**Calculated elastic constant C44, mean nearest-neighbour distance and Poisson's ratio across crystals of three elements**

Listed below are 8 crystals of three elements with their elastic constant C44, mean nearest-neighbour distance and Poisson's ratio, all calculated with MACE-MPA-0 in MACE.

| crystal | structure | C44 (GPa) | mean nearest-neighbour distance (Å) | Poisson's ratio |
|---|---|---|---|---|
| Hf3V2N5 | R-3m | 118.08 | 2.17 | 0.29 |
| ZrNi6Si6 | P6/mmm | 92.44 | 2.39 | 0.25 |
| Cd3BiO8 | R-3m | 17.66 | 2.20 | 0.26 |
| VWN2 | P-3m1 | 163.72 | 2.12 | 0.31 |
| ThPbBr6 | P-31c | 9.21 | 2.89 | 0.26 |
| Ge2TeSe | P4/mmm | 17.36 | 2.92 | 0.26 |
| Ni3Ag3Sn2 | P4mm | 29.84 | 2.69 | 0.35 |
| AlCu6Rh | P-6m2 | 40.65 | 2.60 | 0.36 |

As a rule, though not always, the entries with a higher elastic constant C44 show a smaller mean nearest-neighbour distance. AlCu6Rh and Cd3BiO8 run against this tendency: AlCu6Rh has the higher elastic constant C44 of the two (40.65 GPa against 17.66 GPa), yet its mean nearest-neighbour distance is larger (2.60 Å against 2.20 Å). Values of mean nearest-neighbour distance range from 2.12 Å for VWN2 up to 2.92 Å for Ge2TeSe.